Mean nearest-neighbour distance, minimum direct gap and surface energy, films with (11-20) faces that contain sulfur

The mean nearest-neighbour distance, minimum direct gap and surface energy of 7 films with (11-20) faces that contain sulfur were calculated with LDA, using CP2K, and are given in the table.

| crystal | crystal structure | film | mean nearest-neighbour distance (Å) | minimum direct gap (eV) | surface energy (J/m²) |
|---|---|---|---|---|---|
| Zn3Cd2Se2S3(11-20) | R3m | 3.9 Å | 2.30 | 2.5 | 0.4 |
| AlTlSeS(11-20) | R3m | 5.5 Å | 2.46 | 2.1 | 0.4 |
| CdZnS2(11-20) | R3m | 9.8 Å | 2.34 | 1.9 | 0.5 |
| Cd2SeS(11-20) | P3m1 | 8.4 Å | 2.50 | 1.7 | 0.4 |
| GeSnTeS(11-20) | R3m | 4.2 Å | 2.55 | 1.3 | 0.3 |
| Hg2TeS(11-20) | R3m | 6.6 Å | 2.55 | 0.8 | 0.3 |
| NaBiS2(11-20) | R-3m | 6.0 Å | 2.74 | 0.3 | 0.8 |

On the whole, mean nearest-neighbour distance runs against minimum direct gap: the larger the minimum direct gap, the smaller the mean nearest-neighbour distance, with exceptions. One exception: the minimum direct gap of AlTlSeS(11-20) is larger than that of CdZnS2(11-20), 2.1 eV against 1.9 eV, yet its mean nearest-neighbour distance, 2.46 Å, is larger than 2.34 Å. For the 3 crystals that contain selenium, mean minimum direct gap is 2.1 eV. For all others it is 1.1 eV. The minimum direct gap of Zn3Cd2Se2S3(11-20), 2.5 eV, is the largest in the table. That of NaBiS2(11-20), 0.3 eV, is the smallest.